The following table lists 14 crystals of space group I4/mmm that contain palladium together with their density and volume per atom, values that were obtained from PBEsol calculations carried out in the unnamed code. Unlike the other columns, the mean atomic mass is not calculated but simply follows from the formula of each crystal.

| crystal | density (g/cm³) | volume per atom (Å³) | mean atomic mass (u) |
|---|---|---|---|
| Al2Ni5Pd | 8.174 | 11.5 | 56.7 |
| Cu3Pd | 10.105 | 12.2 | 74.3 |
| CuPd3 | 11.481 | 13.8 | 95.7 |
| Cr2Pd5Pt | 12.215 | 14.1 | 103.9 |
| CoPd8 | 11.820 | 14.2 | 101.1 |
| Co2Pd3Si10 | 5.551 | 14.3 | 47.9 |
| TiPd7 | 11.338 | 14.5 | 99.1 |
| Pd8Mo | 12.029 | 14.5 | 105.3 |
| TaPd8 | 12.952 | 14.7 | 114.7 |
| NbPd7 | 11.765 | 14.8 | 104.7 |
| AgPd3 | 11.801 | 15.0 | 106.8 |
| AuPd3 | 14.161 | 15.1 | 129.1 |
| Ti3Pd2 | 7.585 | 15.6 | 71.3 |
| Ta3Pd2 | 15.314 | 16.4 | 151.1 |

Within this set, Ta3Pd2 has the highest density, at 15.314 g/cm³, whereas Co2Pd3Si10 has the lowest density, at 5.551 g/cm³. Looking across the table, the density is mostly higher where the mean atomic mass is higher, even if this does not hold for every pair of crystals. The comparison between AgPd3 and Cr2Pd5Pt does not fit this picture. The mean atomic mass of AgPd3 is 106.8 u, higher than the 103.9 u of Cr2Pd5Pt, but the density of AgPd3 is lower, at 11.801 g/cm³ compared with 12.215 g/cm³. The lower density of AgPd3 compared with Cr2Pd5Pt, despite its heavier atoms, follows from the volume per atom, which is 15.0 Å³ for AgPd3 and only 14.1 Å³ for Cr2Pd5Pt.